## Status of the mean nearest-neighbour distance, density and formation energy calculations for crystals that contain oxygen

I have now computed mean nearest-neighbour distance, density and formation energy for 7 crystals that contain oxygen with MACE-MPA-0, running MACE 0.3.16, and the results are collected in the following table. The column of mean atomic mass is derived from the formula of each crystal rather than calculated.

| crystal | structure | mean atomic mass (u) | mean nearest-neighbour distance (Å) | density (g/cm³) | formation energy (eV/atom) |
|---|---|---|---|---|---|
| Pb3SO2 | P-3m1 | 114.3 | 2.715 | 9.11 | -0.8353 |
| LiTa2CuO6 | R32 | 52.8 | 2.013 | 7.82 | -2.5080 |
| RbTaO3 | cubic perovskite | 62.9 | 2.205 | 7.72 | -2.7148 |
| Ba2TaSbO6 | R-3 | 67.3 | 2.203 | 7.06 | -2.6652 |
| TaNbAg2O6 | C2/c | 58.6 | 2.072 | 6.51 | -2.0470 |
| ZrHfGe2O6 | P4/mmm | 51.1 | 2.197 | 6.01 | -2.1972 |
| CdSeO4 | Cmcm | 42.6 | 1.775 | 4.61 | -1.0306 |

- As far as I can see, the density tends to follow the mean atomic mass: where the mean atomic mass is higher, the density is usually higher too.
- I note an exception in Ba2TaSbO6 compared with LiTa2CuO6: its mean atomic mass is higher (67.3 u versus 52.8 u), while its density is lower (7.06 g/cm³ versus 7.82 g/cm³).
- The volume per atom explains why Ba2TaSbO6 is less dense than LiTa2CuO6 even with heavier atoms. For Ba2TaSbO6 it is 15.84 Å³, for LiTa2CuO6 only 11.22 Å³. Density is the mean atomic mass divided by this volume, so the larger volume of Ba2TaSbO6 decides the comparison.